Crystals of space group P4/nmm that contain tellurium: band gap and lattice parameter a

Calculated band gap and lattice parameter a of 12 crystals of space group P4/nmm that contain tellurium (r2SCAN, VASP).

\begin{tabular}{lrr}
\hline
crystal & band gap (eV) & a (Å) \\
\hline
BaCuTe2 & 0.000 & 4.91 \\
LaTeCl & 0.979 & 4.56 \\
SnPbTe2 & 0.555 & 4.56 \\
ThBiTe & 0.000 & 4.53 \\
BaLiTeF & 3.064 & 4.52 \\
Pb2TeS & 0.546 & 4.45 \\
ThSbTe & 0.000 & 4.45 \\
SnPbTeSe & 0.181 & 4.43 \\
Th2SiGeTe2 & 0.000 & 4.20 \\
LaCuTeO & 1.512 & 4.18 \\
Cd2TeSe & 0.000 & 4.18 \\
ZrTeO & 0.901 & 3.66 \\
\hline
\end{tabular}

The lattice parameter a hardly separates SnPbTe2 (4.56 Å) from BaLiTeF (4.52 Å), while the band gap does, at 0.555 eV and 3.064 eV. Here the lattice parameter a says little about the band gap. The mean band gap is 0.000 eV among the 3 crystals that contain thorium and 0.860 eV among the others.

These calculations do not show whether all of these crystals can be made. Some exist only on paper.